For 10 arsenic-doped crystals I calculated the change in volume per atom, maximum gap near the Fermi level and maximum atomic spin moment with r2SCAN, using VASP 6.6.1, and the following table sets out the results.

| crystal | crystal structure | defect | change in volume (%) | max. gap near the Fermi level (eV) | max. spin moment of an atom (μB) |
|---|---|---|---|---|---|
| BaZrO3 | cubic perovskite | As-doped, cell of 40 atoms | 3.554 | 1.3 | 0.35 |
| Li8TeS3 | Pm-3m | As-doped, cell of 48 atoms | -1.303 | 2.6 | 0.30 |
| Li3SbTe4 | P-43m | As-doped, cell of 32 atoms | -1.738 | 0.5 | 0.32 |
| MgTe | wurtzite | As-doped, cell of 36 atoms | -1.068 | 2.9 | 0.23 |
| Zn3Al2S6 | R3 | As-doped, cell of 33 atoms | 1.657 | 1.3 | 0.37 |
| Mg2SeS | P-4m2 | As-doped, cell of 32 atoms | 0.404 | 2.4 | 0.32 |
| MgS | P6_3mc | As-doped, cell of 48 atoms | 0.878 | 2.6 | 0.34 |
| ZnCdSe2 | P3m1 | As-doped, cell of 36 atoms | -0.168 | 0.8 | 0.23 |
| Hg3S2Cl2 | I2_13 | As-doped, cell of 28 atoms | 1.616 | 1.0 | 0.30 |
| CsLaS2 | R-3m | As-doped, cell of 28 atoms | 1.163 | 1.4 | 0.34 |

If I compare two crystals from the table, the one with the larger maximum atomic spin moment more often than not has the larger change in volume per atom. Compare As-doped Li3SbTe4 and As-doped ZnCdSe2. The maximum atomic spin moment is 0.32 μB for As-doped Li3SbTe4 and 0.23 μB for As-doped ZnCdSe2, the change in volume per atom -1.738 % and -0.168 %. Here the crystal with the larger maximum atomic spin moment has the smaller change in volume per atom, contrary to the trend.